### Tabulated density, mean nearest-neighbour distance and formation energy for crystals that contain molybdenum

Collected below are the density, mean nearest-neighbour distance and formation energy of 20 crystals that contain molybdenum, obtained from rev-vdW-DF2 calculations carried out with VASP 6.6.1.

```
crystal      structure  density (g/cm³)  mean nearest-neighbour distance (Å)  formation energy (eV/atom)
ZrMoS4            P3m1             4.34                               2.4942                     -1.1412
MoO3              Cmcm             4.70                               1.8019                     -2.0647
HfAg2MoF12        Cmmm             4.89                               1.9722                     -2.5741
MoSnSe2S2           Cm             5.56                               2.5066                     -0.3786
WMo3S8            Pmm2             5.64                               2.4099                     -1.0228
TaWMo2S8          P3m1             6.17                               2.4276                     -1.0492
TaWMo2S8          Imm2             6.19                               2.4212                     -1.0536
Mo4Se5S3            Pm             6.19                               2.4624                     -0.8131
TiMo3Te4Se4         Pm             6.88                               2.6128                     -0.5072
TiMoSnTe6           Cm             6.92                               2.7806                     -0.3074
W3MoS8            Pmm2             6.97                               2.4136                     -0.9877
Mo2TeSe3          P3m1             7.12                               2.5753                     -0.5562
HfMoPb2S4        P-6m2             7.53                               2.5654                     -0.9304
PdMoTe4           P2/m             7.73                               2.7126                     -0.1099
TiPtMo2Te8        Pmm2             7.81                               2.7358                     -0.3216
WMo3Te6Se2        P3m1             8.02                               2.6734                     -0.2908
ReMo3Te8          Pmm2             8.17                               2.7148                     -0.1477
TlMo2BiO6         Pmm2             8.86                               2.1085                     -1.6469
W3MoTe6Se2          Pm             8.86                               2.6986                     -0.1861
W3MoTe8          P-6m2             9.08                               2.7353                     -0.1029
```

No crystal in the table exceeds TiMoSnTe6 in mean nearest-neighbour distance (2.7806 Å), and none falls below MoO3 (1.8019 Å). Broadly speaking, mean nearest-neighbour distance and formation energy move together: the crystals whose mean nearest-neighbour distance is larger mostly show a higher formation energy. The tendency is not without exceptions. Thus ZrMoS4 has a larger mean nearest-neighbour distance than W3MoS8 (2.4942 Å against 2.4136 Å), yet its formation energy is lower: -1.1412 eV/atom compared with -0.9877 eV/atom. Whether every crystal listed here can actually be made is not something such calculations reveal, and some are known only on paper.